This entry collects density, Fermi velocity, lattice parameter a and maximum zone-centre phonon frequency without LO shift for 11 crystals with the rock-salt structure. None of the values is measured: I calculated all of them in VASP 6.6.1 with PBE.

```
crystal  density (g/cm³)  mean Fermi velocity (×10⁵ m/s)   a (Å)  max. phonon at Γ, no LO shift (cm⁻¹)
TiB                4.189                           5.687  4.5312                                 518.8
NdO                8.340                           1.529  5.0346                                 311.4
ScS                3.592                           7.124  5.2220                                 303.8
SmO                8.652                           0.548  5.0358                                 268.0
TmN               10.813                           0.724  4.8256                                 257.1
TbN                9.712                           0.864  4.9086                                 249.4
SnC                7.851                           6.600  4.8000                                 233.3
CrN                6.150                           2.148  4.1463                                 220.5
NiO                6.635                           2.885  4.2130                                 205.6
ScTe               5.590                           5.359  5.8967                                 194.3
ZnTe               6.669                           6.206  5.7711                                  61.8
```

Where one crystal has a higher Fermi velocity than another, its density is usually lower. Compare SnC and CrN. Although the Fermi velocity of SnC (6.600 ×10⁵ m/s) is higher than that of CrN (2.148 ×10⁵ m/s), the density of SnC (7.851 g/cm³) is higher than that of CrN (6.150 g/cm³). Likewise, ZnTe runs against the tendency when set beside ScTe: its Fermi velocity is higher (6.206 ×10⁵ m/s against 5.359 ×10⁵ m/s), while its density is higher (6.669 g/cm³ against 5.590 g/cm³). A mean Fermi velocity of 1.245 ×10⁵ m/s for the 3 crystals that contain nitrogen stands against a mean of 4.492 ×10⁵ m/s for all others. The highest Fermi velocity in the table belongs to ScS (7.124 ×10⁵ m/s), the lowest to SmO (0.548 ×10⁵ m/s).